Table of effective hole mass, band gap and effective electron mass for crystals that contain lithium

Listed below are 6 crystals that contain lithium with their effective hole mass, band gap and effective electron mass, as calculated with LDA in SIESTA. Before these calculations, all structures had been relaxed using PBEsol.

```json
[
  {"crystal": "LiNbS3 (R-3)", "hole mass (mₑ)": 0.803, "band gap (eV)": 0.9, "electron mass (mₑ)": 0.81},
  {"crystal": "Li3TlH8N4 (I-4)", "hole mass (mₑ)": 2.666, "band gap (eV)": 1.6, "electron mass (mₑ)": 1.24},
  {"crystal": "KLiNb2O6 (R32)", "hole mass (mₑ)": 1.974, "band gap (eV)": 1.8, "electron mass (mₑ)": 0.47},
  {"crystal": "NaLiTe (Pnma)", "hole mass (mₑ)": 0.442, "band gap (eV)": 2.2, "electron mass (mₑ)": 0.19},
  {"crystal": "Li8TeS3 (Pm-3m)", "hole mass (mₑ)": 0.607, "band gap (eV)": 2.3, "electron mass (mₑ)": 0.36},
  {"crystal": "Li2S (antifluorite)", "hole mass (mₑ)": 0.699, "band gap (eV)": 3.2, "electron mass (mₑ)": 0.35}
]
```

Of the crystals listed, Li2S had the largest band gap, 3.2 eV, and LiNbS3 had the smallest band gap, 0.9 eV. The crystals with the larger band gap generally had the smaller effective electron mass. Not every crystal followed this tendency. Li3TlH8N4, with a band gap of 1.6 eV, had a larger band gap than LiNbS3 (0.9 eV), yet its effective electron mass of 1.24 mₑ was larger than the 0.81 mₑ of LiNbS3. The band gaps from LDA were likely to be smaller than measured ones, which is usual for this method.